Using UPET at the PET-OMat-S level, I obtained the formation energy and mean nearest-neighbour distance of 20 crystals that contain niobium, as listed below.

```
crystal	structure	formation energy (eV/atom)	mean nearest-neighbour distance (Å)
NbPd3	I4/mmm	-0.421	2.784
TiNbAlMo	F-43m	-0.223	2.780
NbMnGa2	Pmn2_1	-0.138	2.664
Nb2Al3Cu	P6_3/mmc	-0.388	2.628
TiNbAl2Ru4	Pmm2	-0.382	2.608
ScNbRu2Si2	Pmn2_1	-0.764	2.535
Nb2Mo2Se3S3	Pm	-0.763	2.477
HfNbSiC	R3m	-0.583	2.360
TiNbAlC	P-3m1	-0.636	2.338
Ta4Nb4PC7	Imm2	-0.211	2.281
Ta5NbC6	Pmmm	-0.621	2.232
TaNbC2	C2/m	-0.586	2.230
TaNb3P2N2	Pm	-0.895	2.230
HfNb3N4	C2/c	-1.252	2.221
NbW7C8	Fm-3m	0.166	2.187
NbWCN	I-4m2	-0.249	2.186
Nb4V2C3N3	C2/m	-0.720	2.141
Ti3Nb2WN6	Cmmm	-1.154	2.136
Nb3V2N5	C2/m	-0.952	2.117
NbC	zinc blende	0.028	2.105
```

The mean nearest-neighbour distance is largest for NbPd3, with 2.784 Å, and smallest for NbC, with 2.105 Å. In this table I find no clear relation between the mean nearest-neighbour distance and the formation energy.

Whether all of these crystals can be made is not something these calculations show, and some exist only on paper.